**Computed maximum zone-centre phonon frequency without LO shift and formation energy for a set of crystals of space group P-6m2**

For 8 crystals of space group P-6m2, the maximum zone-centre phonon frequency without LO shift and formation energy given below were obtained from PET-OMat-S calculations performed with UPET.

```
crystal     max. phonon at Γ, no LO shift (cm⁻¹)  formation energy (eV/atom)
TaZnN2                                    647.02                       -0.49
Zr6AlSiC4                                 585.98                       -0.83
LuTaS2                                    370.62                       -0.96
Zn3InAs2P                                 335.40                       -0.08
Al5Co3Rh2                                 299.93                        0.01
Na6GeTe                                   183.89                       -0.35
AlCd3                                     154.11                        0.07
AgSn2Bi2Sb                                106.91                        0.16
```

In general, a higher formation energy is accompanied by a lower maximum zone-centre phonon frequency without LO shift. Not all crystals follow this pattern. The formation energy is higher for TaZnN2 (-0.49 eV/atom) than for LuTaS2 (-0.96 eV/atom), whereas the maximum zone-centre phonon frequency without LO shift of TaZnN2 (647.02 cm⁻¹) is higher than that of LuTaS2 (370.62 cm⁻¹). Among the crystals considered, TaZnN2 has the highest maximum zone-centre phonon frequency without LO shift (647.02 cm⁻¹) and AgSn2Bi2Sb the lowest (106.91 cm⁻¹).